Defect formation energy and density of states near the Fermi level: point defects in crystals that contain sodium

Here are 10 point defects in crystals that contain sodium. The defect formation energy and density of states near the Fermi level in each row come from PBE calculations run in GPAW.

| crystal | crystal structure | defect | defect formation energy (eV) | DOS within 0.4 eV of the Fermi level (states/eV per atom) |
|---|---|---|---|---|
| NaLiHg | P-6m2 | Li-on-Hg antisite, cell of 36 atoms | 0.379 | 0.45 |
| NaTiO2 | R-3m | Na-on-Ti antisite, cell of 28 atoms | 0.634 | 0.33 |
| NaAlGe | P4/nmm | Na vacancy, cell of 23 atoms | 0.825 | 0.19 |
| NaLiAg6 | C2/m | Na vacancy, cell of 31 atoms | 0.829 | 0.27 |
| NaAlSi | Cmme | Si vacancy, −1% biaxial strain in the (110) plane, cell of 23 atoms | 1.119 | 0.20 |
| NaCuAs | P6_3/mmc | Cu-on-Na antisite, cell of 24 atoms | 1.564 | 0.53 |
| Na2Al2SiGe | P4mm | Na-on-Ge antisite, cell of 24 atoms | 1.952 | 0.24 |
| Na2Au2GePb | Cm | B interstitial, cell of 25 atoms | 2.035 | 0.27 |
| NaLiSc2Te4 | P4/mmm | Te vacancy (next to 2 Li and 4 Sc), cell of 31 atoms | 2.523 | 0.22 |
| Na2Re2AsP | P4mm | Re-on-Na antisite (next to 4 As, 4 Na, 1 P and 4 Re), +3% biaxial strain in the (001) plane, cell of 24 atoms | 2.778 | 0.59 |

No clear link between the defect formation energy and the density of states near the Fermi level shows up in these rows. The density of states near the Fermi level ranges from 0.19 states/eV per atom for the Na vacancy in NaAlGe up to 0.59 states/eV per atom for the Re-on-Na antisite in Na2Re2AsP. Neutral defects only, with atoms exchanged with the pure elements.